The values in this table were calculated, not taken from elsewhere: formation energy and mean nearest-neighbour distance for 11 crystals of space group C2/m, from r2SCAN runs in VASP.

| crystal | formation energy (eV/atom) | mean nearest-neighbour distance (Å) |
|---|---|---|
| LaY5Nb2O14 | -3.70 | 2.093 |
| ZrHfNb4C2N4 | -1.28 | 2.202 |
| IrRu | -0.04 | 2.667 |
| LaSc6AlN8 | -1.87 | 2.154 |
| ScFeAu2O4 | -1.75 | 2.055 |
| ZrHf5C6 | -1.16 | 2.316 |
| WSnTe3Se | -0.10 | 2.698 |
| MgZnGeO4 | -2.10 | 1.853 |
| Pb5SeS4 | -0.67 | 2.987 |
| Hf6C5 | -1.13 | 2.238 |
| Zr7HfC6N2 | -1.36 | 2.316 |

- Crystals with a higher formation energy mostly had a larger mean nearest-neighbour distance as well.
- One exception was IrRu: its formation energy was higher than that of Pb5SeS4 (-0.04 eV/atom against -0.67 eV/atom), yet its mean nearest-neighbour distance was smaller (2.667 Å against 2.987 Å).
- Pb5SeS4 had the largest mean nearest-neighbour distance in the table (2.987 Å), and MgZnGeO4 had the smallest mean nearest-neighbour distance (1.853 Å).